# Calculated formation energy and minimum direct gap of crystals that contain tellurium

For 14 crystals that contain tellurium, the table gives the formation energy and minimum direct gap. These are calculated values, obtained with PBEsol in ABINIT. We include the mean atomic mass for reference. It comes from the chemical formula, not from the calculations.

```
crystal             formation energy (eV/atom)  mean atomic mass (u)  minimum direct gap (eV)
Cd5Te4Se (I-4)                          −0.411                 115.1                     0.57
Ca2GaAgTe4 (I-42m)                      −0.722                  96.0                     1.29
MgZn2Te3 (I-4m2)                        −0.529                  89.6                     1.45
Zn2CdTe3 (I-4m2)                        −0.387                 104.3                     0.94
Pb2TeSe (P3m1)                          −0.290                 155.2                     0.85
Cd2TeSe (Cm)                            −0.454                 107.8                     0.41
Mg3Cd3Te5Se (Cm)                        −0.652                  93.9                     1.16
Sc4Te3Se3 (C2)                          −1.309                  80.0                     0.75
Na2TeO4 (Cmcm)                          −1.293                  33.9                     2.28
Pb5Te3S2 (I4/mmm)                       −0.396                 148.3                     0.24
SnPb6Te7 (R-3)                          −0.361                 161.1                     0.46
Bi4Te3Se3 (C2)                          −0.184                 145.6                     0.53
Sc2Sn2Te4Se (Cm)                        −0.806                 101.9                     0.68
NaSbTe2 (R-3m)                          −0.437                 100.0                     1.05
```

Crystals with a higher formation energy mostly have a higher mean atomic mass as well. MgZn2Te3 and Sc2Sn2Te4Se go against this. Although MgZn2Te3 has the higher formation energy of the two (−0.529 eV/atom and −0.806 eV/atom), its mean atomic mass of 89.6 u is lower than the 101.9 u of Sc2Sn2Te4Se. Of the crystals in the table, 3 contain lead. Their mean formation energy is −0.349 eV/atom, while that of the others is −0.653 eV/atom.

Keep in mind that such calculations cannot show whether every one of these crystals can be made, and some are known only on paper.